Mean nearest-neighbour distance and Poisson's ratio in a set of crystals of space group Cm

The mean nearest-neighbour distance and Poisson's ratio shown below were not measured but calculated, with PET-MAD-S 1.6 in UPET, for 7 crystals of space group Cm.

```
crystal       mean nearest-neighbour distance (Å)  Poisson's ratio
SiGe4C7                                     1.745            0.286
HfSiC2                                      1.977            0.309
GaInB2Sb4                                   2.418            0.253
Al5In2SbAsP5                                2.421            0.268
AlGaIn3P5                                   2.431            0.274
Si4GeSn3                                    2.490            0.272
In4BiSbP2                                   2.638            0.306
```

The Poisson's ratio and the mean nearest-neighbour distance do not seem to follow each other in any clear way for the crystals listed. If we sort the table by Poisson's ratio, HfSiC2 comes out on top with 0.309, and GaInB2Sb4 sits at the bottom with 0.253.